Gap between filled and empty levels and maximum atomic spin moment across point defects in crystals that contain chlorine

Below are gap between filled and empty levels and maximum atomic spin moment of 8 point defects in crystals that contain chlorine, calculated with HSE06@PBE using GPAW. All structures had been relaxed with PBE+D3(BJ) before these runs.

| crystal | crystal structure | defect | gap between filled and empty levels (eV) | max. spin moment of an atom (μB) |
|---|---|---|---|---|
| Pb2I3Cl | P3m1 | H interstitial, cell of 37 atoms | 0.470 | 0.07 |
| HfNCl | R-3m | Hf vacancy, +1.6% biaxial strain in the (0001) plane, cell of 23 atoms | 1.148 | 0.19 |
| AlClO | Pmmn | P-doped, cell of 24 atoms | 1.183 | 0.25 |
| ZnCl2 | P4_2/nmc | Sb-doped, cell of 24 atoms | 1.632 | 0.33 |
| MgCdCl4 | C2/m | Sb-doped, cell of 36 atoms | 1.741 | 0.34 |
| MgZnCl4 | C2/m | 25% Ga | 1.039 | 0.34 |
| CdCl2 | R-3m | 25% Sb | 1.419 | 0.35 |
| HfCl4 | P2/c | Se-doped, cell of 30 atoms | 1.940 | 0.35 |

The largest gap between filled and empty levels belongs to Se-doped HfCl4 (1.940 eV) and the smallest to the H interstitial in Pb2I3Cl (0.470 eV). A larger maximum atomic spin moment usually goes with a larger gap between filled and empty levels. MgZnCl4 with 25% Ga breaks the pattern relative to P-doped AlClO, with a larger maximum atomic spin moment (0.34 μB vs 0.25 μB) but a smaller gap between filled and empty levels (1.039 eV vs 1.183 eV).